Table of crystals that contain caesium: band gap and volume per atom

Calculated band gap and volume per atom are given for 13 crystals that contain caesium. The calculations were done with LDA in CP2K. The column of mean atomic mass comes from the formula, not from the calculations.

| crystal | band gap (eV) | volume per atom (Å³) | mean atomic mass (u) |
|---|---|---|---|
| Cs2ZrF6 (P-3m1) | 7.0 | 17.82 | 52 |
| Cs2SnCl6 (Fm-3m) | 2.2 | 27.98 | 66 |
| CsH (rock salt) | 1.6 | 30.80 | 67 |
| Cs2HF (P4/mmm) | 1.7 | 26.54 | 71 |
| Cs2NaLaBr2Cl4 (P4/mmm) | 2.6 | 34.12 | 73 |
| Cs2Ge2Br3Cl3 (P-4m2) | 0.2 | 29.33 | 76 |
| Cs2HgF4 (I4/mmm) | 1.8 | 20.91 | 77 |
| Cs2ClF (P4/mmm) | 4.6 | 33.21 | 80 |
| Cs4Cl3F (Pm-3m) | 4.4 | 36.28 | 82 |
| CsKInAgBr6 (F-43m) | 0.0 | 30.98 | 87 |
| Cs2InAgBr6 (Fm-3m) | 0.0 | 31.34 | 97 |
| CsPbBr3 (cubic perovskite) | 1.3 | 38.12 | 116 |
| CsRbSnI6 (I-4m2) | 0.0 | 40.28 | 122 |

At the top of the range in volume per atom stands CsRbSnI6, with 40.28 Å³. At the bottom stands Cs2ZrF6, with 17.82 Å³. A tendency is seen between mean atomic mass and volume per atom. Where the mean atomic mass is higher, the volume per atom is mostly larger too. Cs2HgF4 is an exception. Its mean atomic mass is higher than that of CsH (77 u against 67 u). Yet its volume per atom, 20.91 Å³, is smaller than that of CsH, 30.80 Å³.

It is known that LDA usually gives slightly smaller volumes than measured. The densities are thus slightly too high.